Calculated volume per atom and effective electron mass, crystals of space group P4/mmm

The volume per atom and effective electron mass given here for 7 crystals of space group P4/mmm came from LDA calculations run in SIESTA 5.4.2. The mean atomic mass was worked out from the formula and was not part of the computed results.

```
crystal    volume per atom (Å³)  electron mass (mₑ)  mean atomic mass (u)
Sr2ZrTiO6                 12.70                 0.5                  41.0
BaHfAl2O6                 10.07                 0.5                  46.6
HfAl2PbO6                  9.82                 0.5                  53.6
LiTlI2                    30.62                 0.5                 116.3
Ba2ZrPbO6                 14.89                 0.2                  66.9
BaCaSn2O6                 13.28                 0.2                  51.1
RbNaPb2I6                 47.16                 0.1                 128.4
```

The volume per atom was largest for RbNaPb2I6 and smallest for HfAl2PbO6, with values of 47.16 Å³ and 9.82 Å³. A larger volume per atom tended to go with a higher mean atomic mass in this table. An example that did not follow was Sr2ZrTiO6 against HfAl2PbO6. The volume per atom was 12.70 Å³ for Sr2ZrTiO6 and 9.82 Å³ for HfAl2PbO6, yet the mean atomic mass of Sr2ZrTiO6 (41.0 u) was lower than that of HfAl2PbO6 (53.6 u).